# Formation energy, transverse speed of sound and estimated Vickers hardness of crystals of space group C2

The table lists the formation energy, transverse speed of sound and estimated Vickers hardness of 7 crystals of space group C2, calculated with SevenNet-0 in SevenNet 0.13.0.

```
crystal,formation energy (eV/atom),transverse speed of sound (km/s),estimated Vickers hardness (GPa)
AlGa3In6P10,-0.3044,2.571,4
Al3GaIn6P10,-0.3516,2.706,4
Al6SbAs2P3,-0.4969,3.256,5
Si3Sn3N8,-0.3357,3.517,10
Si3Ge2SnN8,-0.4426,4.359,14
Si5SnC6,-0.0700,5.237,17
Si3Ge3N8,-0.5564,4.970,17
```

The transverse speed of sound is highest for Si5SnC6, at 5.237 km/s, and lowest for AlGa3In6P10, at 2.571 km/s. The transverse speed of sound and the estimated Vickers hardness tend to rise together: a higher transverse speed of sound usually comes with a higher estimated Vickers hardness. The mean transverse speed of sound is 4.521 km/s among the 4 crystals that contain silicon and 2.844 km/s among the rest. The calculations do not tell us if every crystal here can be made. Some of them have not been made and exist only on paper.